We calculated the formation energy, net spin moment per atom and volume per atom of 18 crystals that contain magnesium with PBE in VASP. The table gives the values. The mean atomic mass was derived from the formula of each crystal rather than calculated.

```
crystal	structure	formation energy (eV/atom)	net moment per atom (μB)	mean atomic mass (u)	volume per atom (Å³)
MgCd2Co3O6	P3m1	-1.055	0.758	43	13.5
CaMg4Mn	P-6m2	0.203	0.644	32	24.6
Mg3MnNi2	Fd-3m	-0.153	0.574	41	15.6
MgNi2O4	I4_1/a	-1.336	0.286	29	10.2
Mg2CoIr5B2	P4/mbm	-0.367	0.271	109	13.0
MgCr2P2O10	P1	-2.189	0.267	23	11.3
Ca3MgNi14	R3m	-0.153	0.258	54	13.8
MgCdCu2O4	Pm	-1.064	0.249	41	13.0
MgCu2O4	R3m	-1.041	0.129	31	10.5
K4Mg2Ni6Au	R-3m	0.427	0.092	58	21.7
Mg2Cu3O5	C2/m	-1.348	0.059	32	10.1
Mg2VIr5C2	P4/mbm	0.017	0.012	108	13.1
MgNi6P4	P-6m2	-0.532	0.000	45	12.0
Mg2MnGa3	Cmcm	-0.168	0.000	52	16.9
CaMg4Fe	Pmma	0.112	0.000	32	23.5
Mg4NiCu	P6_222	-0.152	0.000	37	17.6
MgTi2Co2	P4/mbm	-0.250	0.000	48	14.5
MgV6Ge6	P6/mmm	-0.254	0.000	59	15.5
```

Crystals with a higher formation energy mostly had a larger volume per atom as well. Comparing Mg2VIr5C2 with Mg2MnGa3 went against the tendency: the formation energy of Mg2VIr5C2 was higher (0.017 eV/atom against -0.168 eV/atom), yet its volume per atom was smaller (13.1 Å³ against 16.9 Å³). The tendency was also broken by Mg2CoIr5B2 and MgCd2Co3O6. At -0.367 eV/atom, the formation energy of Mg2CoIr5B2 was higher than the -1.055 eV/atom of MgCd2Co3O6, but the volume per atom of Mg2CoIr5B2, at 13.0 Å³, was smaller than the 13.5 Å³ found for MgCd2Co3O6. Of the crystals in the table, CaMg4Mn had the largest volume per atom, at 24.6 Å³, and Mg2Cu3O5 the smallest volume per atom, at 10.1 Å³. We compared the 3 crystals that contain calcium with the rest: their mean volume per atom was 20.6 Å³, compared with 13.9 Å³ for the others.